Crystals that contain scandium: density, longitudinal speed of sound, Poisson's ratio and transverse speed of sound

Each row gives the density, longitudinal speed of sound, Poisson's ratio and transverse speed of sound of one of 7 crystals that contain scandium, as calculated with PBE in SIESTA.

| crystal | density (g/cm³) | longitudinal speed of sound (km/s) | Poisson's ratio | transverse speed of sound (km/s) |
|---|---|---|---|---|
| MgSc3Ag4 (Im-3m) | 6.153 | 4.44 | 0.3282 | 2.245 |
| ScInO3 (R3c) | 5.426 | 6.74 | 0.3162 | 3.496 |
| Sc3AlN4 (Cmmm) | 4.170 | 9.82 | 0.2036 | 5.989 |
| Sc2CN (P4/mmm) | 3.954 | 8.97 | 0.2333 | 5.290 |
| ScInO3 (R32) | 5.414 | 6.74 | 0.3197 | 3.470 |
| ScRu (CsCl type) | 7.309 | 5.44 | 0.3348 | 2.709 |
| ScN (zinc blende) | 3.344 | 7.86 | 0.3556 | 3.721 |

Where the density is higher, the longitudinal speed of sound is mostly lower. Sc3AlN4 goes against this: its density is higher than that of ScN (4.170 g/cm³ against 3.344 g/cm³), yet its longitudinal speed of sound is higher (9.82 km/s against 7.86 km/s). The 3 crystals that contain nitrogen have a mean density of 3.823 g/cm³, the others one of 6.075 g/cm³. Of all entries, ScRu has the highest density, at 7.309 g/cm³, and ScN the lowest, at 3.344 g/cm³.